## Calculated maximum zone-centre phonon frequency without LO shift and minimum optical phonon frequency of crystals of space group Cm that contain oxygen

We calculated the maximum zone-centre phonon frequency without LO shift and minimum optical phonon frequency for 13 crystals of space group Cm that contain oxygen using PBE in VASP, and the results are gathered in the table. The mean atomic mass in the table is taken from the formula, not from the calculations.

| crystal | max. phonon at Γ, no LO shift (cm⁻¹) | mean atomic mass (u) | min. optical phonon at Γ (cm⁻¹) |
|---|---|---|---|
| ZrSnPb2O6 | 677 | 72.03 | 33.74 |
| Ti2SnPb3O9 | 797 | 65.34 | 39.70 |
| La2LuYO6 | 551 | 63.77 | 76.33 |
| In2GeSnO7 | 883 | 48.45 | 76.73 |
| LuGa3O6 | 750 | 48.01 | 63.31 |
| AlGaIn2O6 | 691 | 42.23 | 59.06 |
| Ga3InO6 | 713 | 42.00 | 68.42 |
| In2SiGeO7 | 1041 | 40.21 | 95.93 |
| AlInO3 | 746 | 37.96 | 40.43 |
| ScAlGa2O6 | 737 | 30.74 | 93.10 |
| Sc2TiGeO7 | 908 | 29.31 | 121.16 |
| MgGeO3 | 762 | 28.99 | 99.03 |
| MgMnO2 | 533 | 27.81 | 128.32 |

Of all entries, MgMnO2 has the highest minimum optical phonon frequency (128.32 cm⁻¹) and ZrSnPb2O6 has the lowest minimum optical phonon frequency (33.74 cm⁻¹). There is a general tendency for a higher mean atomic mass to go with a lower minimum optical phonon frequency. Do not expect it to hold for every pair. The trend does not hold for In2GeSnO7 compared with AlInO3. Although In2GeSnO7 has the higher mean atomic mass, 48.45 u against 37.96 u, its minimum optical phonon frequency of 76.73 cm⁻¹ is higher than the 40.43 cm⁻¹ of AlInO3. A mean minimum optical phonon frequency of 50.06 cm⁻¹ is found for the 3 crystals that contain tin, against 84.51 cm⁻¹ for the remaining ones.